Listed below are 7 crystals of space group I2_12_12_1. Their minimum optical phonon frequency, Young's modulus and band gap were calculated in VASP 6.6.1 with PBEsol.

| crystal | min. optical phonon at Γ (cm⁻¹) | Young's modulus (GPa) | band gap (eV) |
|---|---|---|---|
| SiGe | 93.88 | 137.4 | 0.3 |
| MgSiAsP | 90.16 | 77.0 | 1.1 |
| ZnSiSbP | 70.47 | 99.7 | 0.4 |
| AlGaSbAs | 65.28 | 87.5 | 0.7 |
| CdSiAsP | 51.25 | 92.7 | 1.1 |
| AlGaBiAs | 46.76 | 75.4 | 0.0 |
| ZnSiBiSb | 40.78 | 64.8 | 0.0 |

Crystals with a higher Young's modulus mostly have a higher minimum optical phonon frequency. For CdSiAsP the Young's modulus is higher than for MgSiAsP (92.7 GPa, 77.0 GPa), but the minimum optical phonon frequency is lower (51.25 cm⁻¹, 90.16 cm⁻¹).

Band gaps from PBEsol are usually smaller than measured ones.